# Crystals that contain hafnium and their computed minimum direct gap and effective electron mass

For 13 crystals that contain hafnium I ran WC calculations in SIESTA. The table shows the resulting minimum direct gap and effective electron mass. All geometries had been relaxed with PBEsol before I ran these calculations.

| crystal | structure | minimum direct gap (eV) | electron mass (mₑ) |
|---|---|---|---|
| HfSi4C5 | R3m | 1.327 | 0.951 |
| Sr2HfPbO6 | P4/mmm | 1.109 | 0.203 |
| Ba3ZrHf2O9 | P4/mmm | 3.441 | 0.490 |
| NaLaHf2O6 | P4/mmm | 3.646 | 0.578 |
| Sr3HfTiO7 | I4mm | 2.111 | 0.639 |
| Sr3ZrHfO7 | I4mm | 3.410 | 0.506 |
| SrHf2PbO6 | Pmm2 | 3.632 | 0.669 |
| ZrHfO4 | Pnc2 | 4.378 | 1.229 |
| Sr2ZrHfO6 | P4/mmm | 3.478 | 0.472 |
| ZrHf2TiO8 | P2/m | 2.344 | 1.444 |
| HfGeO4 | Pc | 3.568 | 0.552 |
| Zr3HfO8 | Pmm2 | 4.139 | 0.779 |
| ZrHfTi2O8 | Pm | 2.817 | 1.559 |

As far as I can tell, the effective electron mass doesn't follow the minimum direct gap here, in either direction. ZrHfTi2O8 has the largest effective electron mass in the table at 1.559 mₑ, and Sr2HfPbO6 has the smallest effective electron mass at 0.203 mₑ.